**Crystals that contain silver: mean nearest-neighbour distance, effective electron mass and formation energy**

The calculations used PBE as implemented in VASP. They were carried out for 15 crystals that contain silver. The table gives the resulting mean nearest-neighbour distance, effective electron mass and formation energy. Unlike the other columns, the mean atomic mass is fixed by the formula.

```
crystal,structure,mean nearest-neighbour distance (Å),mean atomic mass (u),electron mass (mₑ),formation energy (eV/atom)
Cs2AgAuI3Cl3,Fmm2,2.80,106,0.56,-0.972
SrAgSeBr,P4/nmm,2.95,89,0.18,-1.243
Ag2SeBr6,Fm-3m,2.80,86,0.27,-0.067
SrAgSeCl,P4/nmm,2.87,77,0.23,-1.414
LaHf2AgO6,P4/mmm,2.21,70,0.43,-2.978
TaNbAg2O6,C2/c,2.05,59,0.78,-1.959
TaNbAg2O6,R3,2.03,59,0.85,-1.941
Ta2AgHO6,R3,1.85,57,1.32,-1.886
KLi4Ag3S4,P-43m,2.62,43,0.20,-0.721
Na5Ag3O4,I4/mmm,2.19,42,0.72,-0.846
AlAgO2,R3m,1.99,42,0.31,-1.890
RbAgC2N2,R-3,1.63,41,0.93,-0.068
LiAgF2,R-3m,2.06,38,1.06,-1.971
Li3Ag2F5,Immm,2.08,33,0.58,-2.059
LiAgCO3,Pm,1.54,29,0.73,-1.290
```

The mean nearest-neighbour distance ranges from 1.54 Å for LiAgCO3 to 2.95 Å for SrAgSeBr. Where the mean nearest-neighbour distance is larger, the effective electron mass is mostly smaller.

Compare Na5Ag3O4 with AlAgO2. Na5Ag3O4 has the larger mean nearest-neighbour distance of the two, 2.19 Å against 1.99 Å. Its effective electron mass is still larger, 0.72 mₑ against 0.31 mₑ. This pair is an exception. LiAgF2 and Li3Ag2F5 are close in mean nearest-neighbour distance, with 2.06 Å and 2.08 Å. They are far apart in effective electron mass, with 1.06 mₑ and 0.58 mₑ.